Calculated with PBEsol in VASP, the band gap and formation energy of 13 crystals of space group Im-3m that contain lanthanum are collected in the table below. The column of mean atomic mass needs no calculation, since it follows from the formula.

```
crystal      band gap (eV)  formation energy (eV/atom)  mean atomic mass (u)
LaSc3Al4O12           1.71                      −3.093                 28.68
LaY3Al4O12            2.95                      −3.367                 35.28
La3ScAl4O12           2.40                      −3.323                 38.08
La3YAl4O12            3.26                      −3.420                 40.28
La3YSc4O12            2.60                      −3.375                 43.87
La3YTi4O12            0.00                      −3.278                 44.45
La3YFe4O12            0.00                      −2.454                 46.05
La3Al4BiO12           3.78                      −3.128                 46.28
LaAl4Bi3O12           2.41                      −2.480                 53.29
Sr3Ca4La              0.00                       0.071                 70.26
Li3LaAg4              0.00                      −0.040                 73.90
SrCa4La3              0.00                       0.122                 83.08
LiLa3Ag4              0.00                      −0.153                106.89
```

The 6 crystals that contain aluminium have a mean band gap of 2.75 eV, the others one of 0.37 eV. In general, a larger band gap goes with a lower formation energy in this table. Compare La3Al4BiO12 and La3YSc4O12. Although the band gap of La3Al4BiO12 is larger (3.78 eV against 2.60 eV), its formation energy (−3.128 eV/atom) is higher than the −3.375 eV/atom of La3YSc4O12. Band gaps calculated with PBEsol are usually smaller than measured ones. These results do not show whether each crystal can be made. Some are known only on paper.